Density and band gap of crystals that contain magnesium

VASP calculations with r2SCAN give the density and band gap listed here for 7 crystals that contain magnesium.

| crystal | structure | density (g/cm³) | band gap (eV) |
|---|---|---|---|
| LiMgPdSn | P4_222 | 6.20 | 0.000 |
| Mg3Te2Se | C2/m | 4.64 | 0.989 |
| Mg2ZnIn | Imm2 | 4.57 | 0.000 |
| Mg3ZnSe4 | P3m1 | 3.72 | 2.540 |
| Mg3GaN | Pm-3m | 3.39 | 0.000 |
| MgS | P6_3mc | 2.07 | 4.156 |
| Na4Mg2SeS3 | Fmm2 | 2.07 | 3.214 |

Where the density is higher, the band gap is usually smaller. Compare Mg3Te2Se and Mg3GaN: the density is higher for Mg3Te2Se (4.64 g/cm³, against 3.39 g/cm³), but the band gap is larger (0.989 eV, against 0.000 eV).